For 10 crystals of three elements, the minimum direct gap and formation energy were calculated in CP2K 2026.2 with LDA. The results are tabulated here.

| crystal | structure | minimum direct gap (eV) | formation energy (eV/atom) |
|---|---|---|---|
| AlB3As4 | Imm2 | 0.7 | 0.548 |
| BiSbSe3 | Pnma | 0.8 | -0.253 |
| Ge2SeS | Pmc2_1 | 0.8 | -0.258 |
| GaIn2Se3 | C2/m | 1.0 | -0.473 |
| MgCdSe2 | R-3m | 0.5 | -0.813 |
| CdSnO2 | P2_1/m | 0.9 | -1.196 |
| MgZn3O4 | R3m | 1.0 | -1.907 |
| ZrNCl | R-3m | 2.1 | -2.247 |
| ZrTi3O8 | P-4m2 | 2.2 | -3.466 |
| ZrTiO4 | P2_1/m | 2.9 | -3.573 |

A higher formation energy mostly goes with a smaller minimum direct gap in this table. One case against the trend: for BiSbSe3 the formation energy is -0.253 eV/atom and the minimum direct gap is 0.8 eV, for MgCdSe2 the formation energy is -0.813 eV/atom and the minimum direct gap is 0.5 eV. The higher formation energy here comes with the larger minimum direct gap.